Density and mean nearest-neighbour distance for crystals of three elements

For 20 crystals of three elements I ran SevenNet-l3i5 calculations in SevenNet. The table shows the resulting density and mean nearest-neighbour distance. I didn't compute the mean atomic mass. It is simply worked out from the formula.

| crystal | structure | density (g/cm³) | mean atomic mass (u) | mean nearest-neighbour distance (Å) |
|---|---|---|---|---|
| HfSi3S8 | C2/m | 3.755 | 43.27 | 2.29 |
| Al2Co3Ni | Amm2 | 6.906 | 48.24 | 2.46 |
| Ga4SbP3 | Amm2 | 4.501 | 61.70 | 2.42 |
| Pb4SeS3 | Cmmm | 7.485 | 125.49 | 3.01 |
| PdPtTe4 | C2/m | 8.728 | 135.32 | 2.72 |
| Sr2SiO4 | I4/mmm | 5.129 | 38.19 | 2.04 |
| Mg4SiGe | P4/mmm | 2.528 | 32.99 | 2.76 |
| Cu4SO | P-43m | 5.156 | 50.37 | 1.93 |
| Mg6Te5Se | C2/m | 4.649 | 71.90 | 2.87 |
| GeTe2O6 | P2_1/c | 5.003 | 47.09 | 1.91 |
| Ta3WC4 | Cmmm | 14.512 | 96.84 | 2.22 |
| Cu5AgPb2 | Amm2 | 10.344 | 105.00 | 2.64 |
| Sr2Cd5Co5 | P-6m2 | 7.003 | 86.00 | 2.70 |
| TaVO5 | C2/m | 5.636 | 44.56 | 1.86 |
| WMo2N3 | P-6m2 | 11.268 | 69.63 | 2.19 |
| ZrSiO4 | F-43m | 2.108 | 30.55 | 1.69 |
| Pd3Bi2Te2 | R-3m | 10.267 | 141.77 | 2.79 |
| Si6PbC | R3m | 4.058 | 48.47 | 2.16 |
| ZrCo6Mo | Pmm2 | 8.965 | 67.60 | 2.46 |
| AlFe2B2 | Cmmm | 5.758 | 32.06 | 2.01 |

I get the highest density for Ta3WC4, 14.512 g/cm³, and the lowest density for ZrSiO4, 2.108 g/cm³. Crystals with a higher density mostly have a higher mean atomic mass as well, though not in every case.

It doesn't hold for every pair. For AlFe2B2 I get a density of 5.758 g/cm³ and a mean atomic mass of 32.06 u, for Si6PbC a density of 4.058 g/cm³ and a mean atomic mass of 48.47 u, so AlFe2B2 has the higher density but its mean atomic mass is lower. The density of Si6PbC is lower than that of AlFe2B2 despite its heavier atoms, simply because the volume per atom of Si6PbC is 19.8 Å³, against 9.2 Å³ for AlFe2B2. Likewise, Al2Co3Ni has a higher density than Mg6Te5Se (6.906 g/cm³ compared with 4.649 g/cm³), and still its mean atomic mass is lower, at 48.24 u compared with 71.90 u. Mg6Te5Se has heavier atoms than Al2Co3Ni, yet it is less dense. The reason is that each atom in Mg6Te5Se occupies 25.7 Å³, while in Al2Co3Ni it occupies 11.6 Å³.